## Calculated formation energy and band gap for crystals of space group R-3m that contain iodine

I ran PBE calculations in VASP for 9 crystals of space group R-3m that contain iodine, and the table gives their formation energy and band gap. The mean atomic mass column is derived from the formulas, not from the calculations.

| crystal | mean atomic mass (u) | formation energy (eV/atom) | band gap (eV) |
|---|---|---|---|
| Li4IN | 28.11 | −0.668 | 1.7 |
| Fe2PI | 67.39 | 0.031 | 0.0 |
| Na3CuI4 | 80.01 | −1.001 | 1.8 |
| K2ICl | 60.14 | −1.768 | 3.7 |
| Li2ICl | 44.06 | −1.519 | 3.4 |
| CaHgI2F2 | 88.74 | −1.669 | 2.3 |
| Cs4ZrSnI12 | 125.80 | −1.229 | 0.6 |
| Cs4NbBiI12 | 130.91 | −1.097 | 0.4 |
| Cd2PI | 95.67 | −0.192 | 0.0 |

Where the formation energy is higher, the band gap is mostly smaller. The tendency does not hold for Li4IN and Cs4NbBiI12. With −0.668 eV/atom against −1.097 eV/atom, Li4IN has the higher formation energy, but its band gap, 1.7 eV, is larger than that of Cs4NbBiI12, 0.4 eV.